**Elastic constant C33, formation energy, mean nearest-neighbour distance and minimum optical phonon frequency of crystals of two elements**

Here we collect 7 crystals of two elements. For each, the elastic constant C33, formation energy, mean nearest-neighbour distance and minimum optical phonon frequency were calculated with PET-OMAD-S, using UPET.

```
crystal            C33 (GPa)  formation energy (eV/atom)  mean nearest-neighbour distance (Å)  min. optical phonon at Γ (cm⁻¹)
NbC (WC type)          602.8                     −0.2527                               2.2571                            440.0
SnC (wurtzite)         277.6                      0.7518                               2.1773                             90.1
Ta2Nb (CdI2 type)      200.9                     −0.0062                               2.8018                             81.8
Sc2Ge (P6_3/mmc)       164.1                     −0.6824                               2.7913                            127.2
Zn2Bi (P6_3/mmc)        96.9                      0.2331                               2.8446                            −65.0
NbTe4 (P4/mcc)          77.5                     −0.3357                               2.8728                             67.1
Ga13Ge2 (R-3m)          53.5                      0.0847                               2.4278                             33.6
```

There is a general tendency for the minimum optical phonon frequency to be higher in crystals whose elastic constant C33 is higher. Compare SnC with Sc2Ge. Although the elastic constant C33 of SnC (277.6 GPa) is higher than that of Sc2Ge (164.1 GPa), the minimum optical phonon frequency of SnC (90.1 cm⁻¹) is lower than that of Sc2Ge (127.2 cm⁻¹). The highest elastic constant C33 in the table belongs to NbC (602.8 GPa). The lowest elastic constant C33 belongs to Ga13Ge2 (53.5 GPa). Some of the phonon frequencies in the table are listed as negative numbers. By convention, these are imaginary frequencies, and their presence means the structure is not stable as it stands.